**Crystals that contain tungsten, calculated volume per atom, density of states near the Fermi level, density and formation energy**

Listed here are 13 crystals that contain tungsten and their volume per atom, density of states near the Fermi level, density and formation energy, each value calculated by CP2K with PBEsol.

```
crystal           volume per atom (Å³)  DOS within 0.2 eV of the Fermi level (states/eV per atom)  density (g/cm³)  formation energy (eV/atom)
ZrHfW2Mo2 (Imm2)                17.957                                                       0.48             12.8                       -0.14
ZnWO3 (R-3c)                    10.474                                                       0.38              9.4                       -1.60
VWN2 (Pmm2)                      9.241                                                       0.45             11.8                       -1.00
TaWN2 (Imm2)                    10.305                                                       0.34             15.8                       -0.95
W2C (Pnnm)                      12.248                                                       0.50             17.2                       -0.10
HfTiW2Mo2 (Imm2)                17.291                                                       0.49             12.6                       -0.06
Nb2WCN2 (Pm)                    11.235                                                       0.18             10.1                       -0.81
WO2 (rutile)                    10.874                                                       0.29             11.0                       -2.02
TaW3 (Ama2)                     16.372                                                       0.62             18.6                        0.05
WSi2C3 (P3m1)                   11.172                                                       0.26              6.8                        0.12
WSi2 (I4/mmm)                   13.424                                                       0.09              9.9                       -0.43
ZrW2N3 (I4/mmm)                 10.536                                                       0.49             13.2                       -0.69
Ta2W3 (Fmmm)                    16.328                                                       0.55             18.6                       -0.07
```

Density tends to be higher where density of states near the Fermi level is higher. Compare HfTiW2Mo2 and TaWN2. HfTiW2Mo2 has a higher density of states near the Fermi level (0.49 states/eV per atom vs 0.34 states/eV per atom), but its density is lower: 12.6 g/cm³ vs 15.8 g/cm³. The same holds for ZnWO3 and Nb2WCN2, with 0.38 states/eV per atom and 0.18 states/eV per atom for density of states near the Fermi level, and 9.4 g/cm³ and 10.1 g/cm³ for density. So ZnWO3 combines the higher density of states near the Fermi level with the lower density. The 3 crystals that contain tantalum have a mean density of states near the Fermi level of 0.50 states/eV per atom, the rest 0.36 states/eV per atom. TaW3 has the highest density of states near the Fermi level at 0.62 states/eV per atom. WSi2 has the lowest density of states near the Fermi level at 0.09 states/eV per atom.